### Crystals of space group Pm-3m and their density, Fermi velocity and mean nearest-neighbour distance

We ran r2SCAN+D3(BJ) calculations in GPAW on 9 crystals of space group Pm-3m, and what you see in the table are the resulting density, Fermi velocity and mean nearest-neighbour distance.

| crystal | density (g/cm³) | mean Fermi velocity (×10⁵ m/s) | mean nearest-neighbour distance (Å) |
|---|---|---|---|
| Sn | 7.0 | 13.6 | 3.037 |
| Si | 2.9 | 13.8 | 2.515 |
| In | 7.0 | 14.4 | 3.006 |
| Te | 6.7 | 15.9 | 3.160 |
| Sb | 7.0 | 16.5 | 3.064 |
| P | 3.6 | 16.5 | 2.420 |
| Se | 6.0 | 16.8 | 2.793 |
| As | 6.4 | 17.2 | 2.688 |
| Bi | 10.3 | 17.8 | 3.230 |

A crystal with a higher density here usually also has a larger mean nearest-neighbour distance, though it isn't a strict rule. If you compare Sn with Te, it goes against the trend. Sn has the higher density (7.0 g/cm³ against 6.7 g/cm³), and still its mean nearest-neighbour distance (3.037 Å) is smaller than that of Te (3.160 Å).